This memo reports the change in volume per atom, distance to the site's neighbours and density of states near the Fermi level of 11 point defects in crystals that contain silicon. All values were calculated with PBE using VASP.

```json
[
  {"crystal": "Ni3W2Si", "crystal structure": "P6_3/mmc", "defect": "25% Nb", "change in volume (%)": 1.62, "mean distance to neighbours (Å)": 2.81, "DOS within 0.4 eV of the Fermi level (states/eV per atom)": 1.1},
  {"crystal": "VNiSi", "crystal structure": "P-62m", "defect": "11.1% Sb", "change in volume (%)": 3.31, "mean distance to neighbours (Å)": 2.54, "DOS within 0.4 eV of the Fermi level (states/eV per atom)": 0.9},
  {"crystal": "Co2NiSi6", "crystal structure": "P-3m1", "defect": "25% Fe", "change in volume (%)": 0.27, "mean distance to neighbours (Å)": 2.32, "DOS within 0.4 eV of the Fermi level (states/eV per atom)": 0.3},
  {"crystal": "TaSi2", "crystal structure": "Fddd", "defect": "25% Zr", "change in volume (%)": 2.49, "mean distance to neighbours (Å)": 2.91, "DOS within 0.4 eV of the Fermi level (states/eV per atom)": 0.3},
  {"crystal": "LaAu2Si2", "crystal structure": "I4/mmm", "defect": "Pt-doped, cell of 25 atoms", "change in volume (%)": -0.72, "mean distance to neighbours (Å)": 2.50, "DOS within 0.4 eV of the Fermi level (states/eV per atom)": 0.3},
  {"crystal": "CoSi2", "crystal structure": "fluorite", "defect": "Cu-doped, cell of 24 atoms", "change in volume (%)": 1.26, "mean distance to neighbours (Å)": 2.40, "DOS within 0.4 eV of the Fermi level (states/eV per atom)": 0.3},
  {"crystal": "CoNiSi4", "crystal structure": "Pmmn", "defect": "Fe-doped, cell of 24 atoms", "change in volume (%)": 0.11, "mean distance to neighbours (Å)": 2.31, "DOS within 0.4 eV of the Fermi level (states/eV per atom)": 0.3},
  {"crystal": "CoPdSi4", "crystal structure": "P4/mmm", "defect": "12.5% Cu", "change in volume (%)": 0.83, "mean distance to neighbours (Å)": 2.42, "DOS within 0.4 eV of the Fermi level (states/eV per atom)": 0.3},
  {"crystal": "Si7Ge", "crystal structure": "R3", "defect": "P-doped, cell of 32 atoms", "change in volume (%)": -1.15, "mean distance to neighbours (Å)": 2.36, "DOS within 0.4 eV of the Fermi level (states/eV per atom)": 0.2},
  {"crystal": "Si3C", "crystal structure": "P-4m2", "defect": "8.33% Sb", "change in volume (%)": 4.12, "mean distance to neighbours (Å)": 2.49, "DOS within 0.4 eV of the Fermi level (states/eV per atom)": 0.2},
  {"crystal": "SiGe2Sn", "crystal structure": "R3m", "defect": "25% B", "change in volume (%)": -5.55, "mean distance to neighbours (Å)": 2.22, "DOS within 0.4 eV of the Fermi level (states/eV per atom)": 0.2}
]
```

- In general, crystals with a larger change in volume per atom also have a larger distance to the site's neighbours, although the relation is not strict.
- This does not hold for Cu-doped CoSi2 and Pt-doped LaAu2Si2. The change in volume per atom is 1.26 % for Cu-doped CoSi2 and -0.72 % for Pt-doped LaAu2Si2, whereas the distance to the site's neighbours is 2.40 Å for Cu-doped CoSi2 and 2.50 Å for Pt-doped LaAu2Si2, so that the distance to the site's neighbours of Cu-doped CoSi2 is smaller.
- Of the crystals in the table, Si3C with 8.33% Sb has the largest change in volume per atom, at 4.12 %, and SiGe2Sn with 25% B has the smallest, at -5.55 %.